Data set of crystals that contain sulfur: density, minimum direct gap and mean nearest-neighbour distance

The density, minimum direct gap and mean nearest-neighbour distance listed here for 7 crystals that contain sulfur are calculated values. We obtained them with PBEsol in VASP 6.6.1. Some of the crystals listed exist only on paper. Calculations like these do not show which of them can be made.

```
crystal,structure,density (g/cm³),minimum direct gap (eV),mean nearest-neighbour distance (Å)
Pb4TeS3,Cm,6.5,0.967,2.8392
Ba3SnS4,Pm-3m,4.5,0.961,3.1195
ZnAg2SiS4,I-4,4.5,1.677,2.2564
Sc2GeSnSb2S8,C222,4.2,0.233,2.5859
VCu3S4,P-43m,4.1,1.408,2.2281
Mg2SeS,Pmn2_1,2.7,2.724,2.4764
SiGeSnS6,P2,2.5,1.078,2.1976
```

Across the table, a higher density tends to go with a larger mean nearest-neighbour distance. ZnAg2SiS4 and Sc2GeSnSb2S8 go against this tendency. ZnAg2SiS4 has the higher density of the two (4.5 g/cm³ against 4.2 g/cm³), yet its mean nearest-neighbour distance (2.2564 Å) is smaller than that of Sc2GeSnSb2S8 (2.5859 Å). The mean nearest-neighbour distance ranges from 2.1976 Å for SiGeSnS6 to 3.1195 Å for Ba3SnS4.